Calculated net spin moment per atom and density of states near the Fermi level of crystals of three elements

Calculations with FLEUR at the PBEsol level furnish the net spin moment per atom and density of states near the Fermi level of the 10 crystals of three elements collected in the following table. The calculations start from structures that had been relaxed with r2SCAN. The mean atomic mass requires no calculation, being determined by the composition.

\begin{tabular}{lrrrr}
\hline
crystal & structure & net moment per atom (μB) & mean atomic mass (u) & DOS within 0.2 eV of the Fermi level (states/eV per atom) \\
\hline
Fe2CoPb & F-43m & 1.486 & 94.5 & 0.859 \\
Cr3NiSb4 & P-3m1 & 1.185 & 87.7 & 0.685 \\
MnFePt6 & P4/mmm & 1.089 & 160.2 & 0.814 \\
Fe2CoSn & F-43m & 1.372 & 72.3 & 0.740 \\
RuBiO3 & cubic perovskite & 0.192 & 71.6 & 0.746 \\
Fe3CoB4 & Pm & 0.443 & 33.7 & 0.681 \\
MnGa4Ir3 & Im-3m & 0.143 & 113.8 & 0.552 \\
CrCo2Ge & Heusler & 1.000 & 60.6 & 0.625 \\
AlFe6Si & R-3m & 1.383 & 48.8 & 0.812 \\
SrRuO3 & I4/mcm & 0.332 & 47.3 & 0.519 \\
\hline
\end{tabular}

There is a general tendency for the net spin moment per atom to be larger in those crystals whose density of states near the Fermi level is higher. The tendency does not hold for RuBiO3 and CrCo2Ge. Although the density of states near the Fermi level of RuBiO3 is higher (0.746 states/eV per atom as against 0.625 states/eV per atom), its net spin moment per atom of 0.192 μB is smaller than the 1.000 μB of CrCo2Ge. The extremes of net spin moment per atom are found in Fe2CoPb (1.486 μB) and MnGa4Ir3 (0.143 μB). The 5 crystals that contain iron have a mean net spin moment per atom of 1.155 μB, the remainder one of 0.570 μB. Cr3NiSb4 and Fe3CoB4 have almost the same density of states near the Fermi level (0.685 states/eV per atom and 0.681 states/eV per atom), but clearly different net spin moments per atom: 1.185 μB and 0.443 μB.